Crystals that contain barium: mean nearest-neighbour distance, formation energy and band gap

Each row gives one of 16 crystals that contain barium. The columns hold the mean nearest-neighbour distance, formation energy and band gap, as calculated with r2SCAN in VASP.

```
crystal                structure  mean nearest-neighbour distance (Å)  formation energy (eV/atom)  band gap (eV)
Ba3SrCa2Mo2O12             P-4m2                               2.1581                      −2.968            2.5
Ba3CaF8                    Pm-3m                               2.5058                      −4.184            6.5
BaRh2Sb2                  I4/mmm                               2.7969                      −0.778            0.0
BaRh2P2                   I4/mmm                               2.5528                      −1.095            0.0
Ba2SrPbO                  P4/mmm                               2.9155                      −1.570            0.0
BaTaO3          cubic perovskite                               2.2176                      −3.137            0.0
BaMg2AsP                    P4mm                               2.6819                      −1.051            1.5
BaNaTiNbO6                 F-43m                               2.1453                      −3.103            2.1
Ba2CuO3                     Immm                               2.1999                      −2.224            0.0
Ba3Sr2CaO6                 P-62m                               2.5669                      −2.844            3.2
Ba3MgO4                    Pm-3m                               2.6768                      −2.461            1.1
Ba3Ge2Pb7                   C2/m                               3.2031                      −0.431            0.0
BaCaHf2O6                 P4/mmm                               2.2132                      −3.672            4.2
Ba2Sn3PbO9                P4/mmm                               2.2241                      −2.193            1.8
BaNb2Al2Pb3O12              I4mm                               2.0941                      −2.612            1.4
Ba4Sn5PbO15               P4/mmm                               2.2294                      −2.316            1.7
```

The formation energy ranges from −4.184 eV/atom for Ba3CaF8 to −0.431 eV/atom for Ba3Ge2Pb7. Crystals with a larger band gap mostly have a lower formation energy. The tendency has exceptions. Compare Ba2Sn3PbO9 with BaTaO3. The band gap of Ba2Sn3PbO9 is larger, at 1.8 eV versus 0.0 eV. Its formation energy, at −2.193 eV/atom versus −3.137 eV/atom, is higher all the same. The mean formation energy is −3.417 eV/atom for the 4 crystals that contain calcium. It is −1.914 eV/atom for the remaining ones.